Calculated formation energy, shear modulus and elastic constant C44 of crystals that contain niobium

I calculated the formation energy, shear modulus and elastic constant C44 of 16 crystals that contain niobium with LDA, using GPAW, and collected the results in the table below.

| crystal | structure | formation energy (eV/atom) | shear modulus (GPa) | C44 (GPa) |
|---|---|---|---|---|
| TaNbC2 | P4/mmm | -0.682 | 254.22 | 200.1 |
| NbRhIr2 | P4/mmm | -0.604 | 209.59 | 253.3 |
| TaNbC2 | P-3m1 | -0.279 | 173.25 | 147.8 |
| HfNbN2 | P4/mmm | -1.785 | 164.83 | 117.1 |
| NbCo2Rh | P4/mmm | -0.347 | 155.91 | 197.0 |
| NbW3 | P4/mmm | -0.068 | 133.24 | 118.3 |
| NbP | I4_1md | -1.128 | 117.00 | 113.3 |
| NbMo3 | P4/mmm | -0.090 | 115.15 | 92.6 |
| Ca2NbAlO6 | Fm-3m | -3.359 | 115.14 | 107.0 |
| KNbO2 | P6_3/mmc | -2.532 | 106.28 | 84.7 |
| NbAlPb2O6 | Fm-3m | -2.493 | 102.04 | 112.4 |
| NbRh | P4/mmm | -0.438 | 93.40 | 124.8 |
| Nb7Au | Im-3m | -0.076 | 75.16 | 75.2 |
| Ta3Nb | P4/mmm | 0.000 | 60.89 | 59.0 |
| NaNbSeS | P-6m2 | -1.259 | 51.65 | 44.3 |
| NbCu3S4 | P-43m | -0.698 | 30.51 | 21.7 |

Most crystals with a higher shear modulus also come out with a higher elastic constant C44. NbMo3 has a higher shear modulus than NbRh (115.15 GPa against 93.40 GPa), yet its elastic constant C44 is lower (92.6 GPa against 124.8 GPa). The elastic constant C44 ranges from 21.7 GPa for NbCu3S4 up to 253.3 GPa for NbRhIr2.

These results do not establish that all of the crystals can be produced. Some of them have so far only been described on paper.